Values of minimum direct gap, effective hole mass and effective electron mass for crystals that contain selenium

Here 12 crystals that contain selenium are listed with minimum direct gap, effective hole mass and effective electron mass. These values were calculated in GPAW 26.7.0 with GLLB-SC. The structures used here come from an earlier relaxation with HSE06. The mean atomic mass is not a calculated result. It follows from the formula.

\begin{tabular}{lrrrrr}
\hline
crystal & structure & minimum direct gap (eV) & mean atomic mass (u) & hole mass (mₑ) & electron mass (mₑ) \\
\hline
BeSe & NiAs type & 3.303 & 43.99 & 0.40 & 0.4 \\
MgSe & wurtzite & 4.992 & 51.64 & 0.69 & 0.2 \\
CaSe & CsCl type & 2.310 & 59.52 & 0.38 & 0.5 \\
SrSe & CsCl type & 3.251 & 83.30 & 0.43 & 0.4 \\
ZnBePbSe3 & P3m1 & 1.813 & 86.42 & 0.46 & 0.6 \\
MgCd2HgSe4 & I-42m & 1.636 & 95.70 & 0.30 & 0.1 \\
MgPb2SeS2 & P-3m1 & 1.554 & 96.97 & 0.29 & 0.3 \\
ZnCdPbSe3 & P3m1 & 2.213 & 103.65 & 0.69 & 0.2 \\
ZnSnPbSe3 & P3m1 & 2.039 & 104.70 & 0.60 & 0.6 \\
BaSe & CsCl type & 3.175 & 108.15 & 0.43 & 0.4 \\
CdPb2SeS2 & P-3m1 & 1.474 & 111.65 & 0.53 & 0.3 \\
ZnHgPbSe3 & P3m1 & 1.435 & 118.35 & 0.63 & 0.2 \\
\hline
\end{tabular}

Crystals with a higher mean atomic mass mostly have a smaller minimum direct gap. The rule has exceptions. Compare BaSe with ZnBePbSe3. The mean atomic mass of BaSe is higher: 108.15 u against 86.42 u. The minimum direct gap of BaSe is larger: 3.175 eV against 1.813 eV. Of the crystals in the table, MgSe has the largest minimum direct gap, at 4.992 eV. The smallest minimum direct gap belongs to ZnHgPbSe3, at 1.435 eV. Averaged over the 6 crystals that contain lead, the minimum direct gap is 1.755 eV. Averaged over the others, it is 3.111 eV. One element moves down its group in CaSe 2.310 eV, SrSe 3.251 eV, BaSe 3.175 eV. The minimum direct gap does not change monotonically.